Table of electron affinity and mean nearest-neighbour distance for films with (010) faces

The table below lists the electron affinity and mean nearest-neighbour distance of 7 films with (010) faces, as calculated with vdW-DF-cx in SIESTA.

\begin{tabular}{lrrrr}
\hline
crystal & crystal structure & film & electron affinity (eV) & mean nearest-neighbour distance (Å) \\
\hline
CdSb(010) & Pbca & 4.1 Å & 3.5 & 2.8079 \\
CaZnF4(010) & Cmmm & 14.1 Å & 3.3 & 2.0854 \\
ZrO2(010) & P2\_1/c & 7.9 Å & 1.2 & 2.0265 \\
Ta2O5(010) & Cmmm & 19.5 Å & 4.6 & 1.9292 \\
ZnWO4(010) & P2/c & 11.6 Å & 4.2 & 1.8731 \\
TiSiO4(010) & Cmmm & 9.4 Å & 6.7 & 1.8319 \\
SiGeO4(010) & Cmmm & 6.2 Å & 5.9 & 1.7930 \\
\hline
\end{tabular}

Crystals with a larger electron affinity tended to have a smaller mean nearest-neighbour distance. One exception was CdSb(010), whose electron affinity of 3.5 eV was larger than the 1.2 eV of ZrO2(010), while its mean nearest-neighbour distance, 2.8079 Å, was larger than that of ZrO2(010), 2.0265 Å. The largest electron affinity in the table was that of TiSiO4(010) (6.7 eV), and the smallest was that of ZrO2(010) (1.2 eV).